## Crystals that contain tin: density and mean nearest-neighbour distance

The following 10 crystals that contain tin were calculated with PBE+D3(BJ) in the unnamed code, and the table reports their density and mean nearest-neighbour distance. The mean atomic mass requires no calculation beyond the chemical formula of each crystal.

| crystal | structure | density (g/cm³) | mean atomic mass (u) | mean nearest-neighbour distance (Å) |
|---|---|---|---|---|
| Zn3Sn5O8 | P4mm | 5.62 | 57 | 2.14 |
| TaSnTe4 | P2/m | 7.66 | 135 | 2.82 |
| Sn2PbO3 | P2_1/m | 7.40 | 82 | 2.23 |
| HfSn2Se2S4 | P3m1 | 5.58 | 78 | 2.60 |
| HfSnS4 | P-3m1 | 5.32 | 71 | 2.56 |
| TiVSnS6 | Cm | 3.99 | 46 | 2.40 |
| ReSnSe2S2 | P3m1 | 6.97 | 88 | 2.54 |
| SnS2 | P4_2/nmc | 3.98 | 61 | 2.43 |
| MgSnO2 | P4/nmm | 5.01 | 44 | 2.06 |
| ZrSnSe4 | C2/m | 5.78 | 88 | 2.70 |

Taken as a whole, the entries with a higher mean atomic mass also show a larger mean nearest-neighbour distance in most cases. A case that does not fit is the comparison of Sn2PbO3 (mean atomic mass 82 u, mean nearest-neighbour distance 2.23 Å) with HfSnS4 (mean atomic mass 71 u, mean nearest-neighbour distance 2.56 Å), where the higher mean atomic mass is accompanied by a smaller mean nearest-neighbour distance. The mean nearest-neighbour distance is largest for TaSnTe4 and smallest for MgSnO2, with values of 2.82 Å and 2.06 Å respectively.